Listed here are the electron affinity, minimum direct gap and ionisation energy of 6 sheets that contain selenium, as obtained from PW91 calculations run in GPAW. We took the crystal structures from an earlier relaxation with rev-vdW-DF2.

<table>
<tr><th>crystal</th><th>form</th><th>electron affinity (eV)</th><th>minimum direct gap (eV)</th><th>ionisation energy (eV)</th></tr>
<tr><td>GeSe</td><td>4 layers</td><td>3.7</td><td>0.97</td><td>4.62</td></tr>
<tr><td>PbSe</td><td>2 layers</td><td>3.4</td><td>1.06</td><td>4.47</td></tr>
<tr><td>WMoTe3Se</td><td>2 layers</td><td>3.6</td><td>1.12</td><td>4.52</td></tr>
<tr><td>Ge2SeS</td><td>single layer</td><td>3.4</td><td>1.38</td><td>4.66</td></tr>
<tr><td>MoSe2</td><td>4 layers</td><td>4.1</td><td>1.42</td><td>5.08</td></tr>
<tr><td>WSe2</td><td>single layer</td><td>3.4</td><td>1.64</td><td>5.04</td></tr>
</table>

The minimum direct gap ranges from 0.97 eV for GeSe to 1.64 eV for WSe2. If one sorts the crystals by ionisation energy, the minimum direct gap mostly increases along with it: a higher ionisation energy tends to come with a larger minimum direct gap. One exception is GeSe. Its ionisation energy is higher than that of PbSe (4.62 eV against 4.47 eV), and still its minimum direct gap, at 0.97 eV, is smaller than that of PbSe, at 1.06 eV.